Crystals of three elements: longitudinal speed of sound and elastic constant C33

For 13 crystals of three elements, the longitudinal speed of sound and elastic constant C33 were calculated with PBEsol using Quantum ESPRESSO, and the results are collected below.

| crystal | longitudinal speed of sound (km/s) | C33 (GPa) |
|---|---|---|
| AlB3N4 (P-4m2) | 13.7 | 653.8 |
| ZnGeN2 (I-42d) | 7.2 | 257.3 |
| ZrNi2Si2 (I4/mmm) | 6.8 | 296.0 |
| YInN2 (I4_1/amd) | 6.5 | 316.9 |
| Ga2InN3 (P3m1) | 6.5 | 346.2 |
| Ca2ZnN2 (I4/mmm) | 6.4 | 239.2 |
| Ge2SeS (R-3m) | 5.1 | 113.6 |
| YCuAs2 (P4/nmm) | 5.1 | 142.4 |
| Cd3SnS4 (P4/mmm) | 4.6 | 145.4 |
| CaPd2Ge2 (I4/mmm) | 4.4 | 154.0 |
| YVSe4 (I4_1/amd) | 3.9 | 105.6 |
| HgZnTe2 (P-4m2) | 3.2 | 60.6 |
| NaAuTe (P6_3/mmc) | 2.7 | 24.4 |

Looking at the longitudinal speed of sound, NaAuTe is at the low end of the table with 2.7 km/s and AlB3N4 at the high end with 13.7 km/s. Crystals with a higher elastic constant C33 mostly have a higher longitudinal speed of sound as well. Ga2InN3 does not fit this tendency. Its elastic constant C33 is higher than that of ZnGeN2 (346.2 GPa against 257.3 GPa), yet its longitudinal speed of sound is lower (6.5 km/s against 7.2 km/s). Splitting the table helps here: 5 crystals contain nitrogen, with a mean longitudinal speed of sound of 8.1 km/s, against 4.5 km/s for the others.